### Calculated volume per atom and elastic constant C33 for crystals that contain zinc

We calculated the volume per atom and elastic constant C33 of 9 crystals that contain zinc with PBEsol. The calculations were run in VASP, and the results are collected in the table below.

| crystal | structure | volume per atom (Å³) | C33 (GPa) |
|---|---|---|---|
| Ti2Zn | P6_3/mmc | 15.52 | 220.83 |
| MgZn5O6 | P31m | 11.86 | 206.63 |
| Hf2ZnCdO6 | R3 | 12.14 | 191.67 |
| ZnPd | P4/mmm | 13.73 | 189.87 |
| Zn6TeS5 | P31m | 20.52 | 139.81 |
| YZn | CsCl type | 21.83 | 125.81 |
| Zn3TeS2 | P3m1 | 21.99 | 124.15 |
| ZnPb2Te3 | P-3m1 | 29.55 | 74.01 |
| Zn2PI | P3m1 | 25.13 | 37.03 |

As a rule, crystals with a higher elastic constant C33 have a smaller volume per atom, though the tendency is not strict. One exception is Ti2Zn. Its elastic constant C33 is higher than that of Hf2ZnCdO6 (220.83 GPa against 191.67 GPa), yet its volume per atom is larger (15.52 Å³ against 12.14 Å³). Of the crystals listed, ZnPb2Te3 has the largest volume per atom, at 29.55 Å³, and MgZn5O6 has the smallest volume per atom, at 11.86 Å³. Of the crystals listed, 3 contain tellurium. Their mean volume per atom is 24.02 Å³, while that of the others is 16.70 Å³.